The elastic constant C12, maximum zone-centre phonon frequency without LO shift, elastic constant C11 and lattice parameter a listed here for 7 crystals of the CsCl type that contain thallium are calculated values (PET-OMAD-S, UPET).

```
crystal  C12 (GPa)  max. phonon at Γ, no LO shift (cm⁻¹)  C11 (GPa)   a (Å)
SrTl         24.80                                  90.3       31.3  4.0277
LiTl         25.54                                 257.7       44.1  3.4159
CaTl         30.59                                 131.7       42.8  3.8259
MgTl         30.88                                 150.5       53.0  3.6104
TlHg         31.81                                  60.0       32.7  3.7573
LaTl         57.36                                  77.6       33.3  3.9058
YTl          58.41                                 103.0       55.1  3.7336
```

Sorting by elastic constant C11 roughly reverses the order by lattice parameter a, with smaller lattice parameters a mostly among crystals of higher elastic constant C11. The tendency fails for YTl compared with LiTl. Its elastic constant C11 is higher (55.1 GPa against 44.1 GPa), but its lattice parameter a is larger (3.7336 Å against 3.4159 Å).